# Formation energy, density of states near the Fermi level and mean nearest-neighbour distance of crystals of space group F-43m

The values of formation energy, density of states near the Fermi level and mean nearest-neighbour distance shown here for 8 crystals of space group F-43m were obtained from calculations with PBE, run in VASP 6.6.1. The mean atomic mass depends only on the formula of a crystal and is therefore not part of the calculated results.

```
crystal   formation energy (eV/atom)  DOS within 0.2 eV of the Fermi level (states/eV per atom)  mean atomic mass (u)  mean nearest-neighbour distance (Å)
HfRu5                          0.121                                                      1.755                 114.0                               2.6819
VFeNiGe                       -0.194                                                      1.071                  59.5                               2.5096
CuSO4                         -0.941                                                      0.971                  26.6                               1.5548
LiPtRhBi                      -0.228                                                      0.897                 128.5                               2.8065
Ni2AgSn                        0.093                                                      0.630                  86.0                               2.6984
GdAgHgPt                      -0.490                                                      0.578                 165.2                               3.0192
TaPd5                         -0.094                                                      0.513                 118.8                               2.7152
AgAu2Pd                       -0.060                                                      0.303                 152.1                               2.8211
```

The mean nearest-neighbour distance ranges from 1.5548 Å for CuSO4 to 3.0192 Å for GdAgHgPt. On the whole, mean atomic mass and mean nearest-neighbour distance rise together in this table: where the mean atomic mass is higher, the mean nearest-neighbour distance is mostly larger too. The comparison of HfRu5 with Ni2AgSn runs against the tendency: the mean atomic mass of HfRu5 is higher (114.0 u against 86.0 u), whereas its mean nearest-neighbour distance is smaller (2.6819 Å against 2.6984 Å).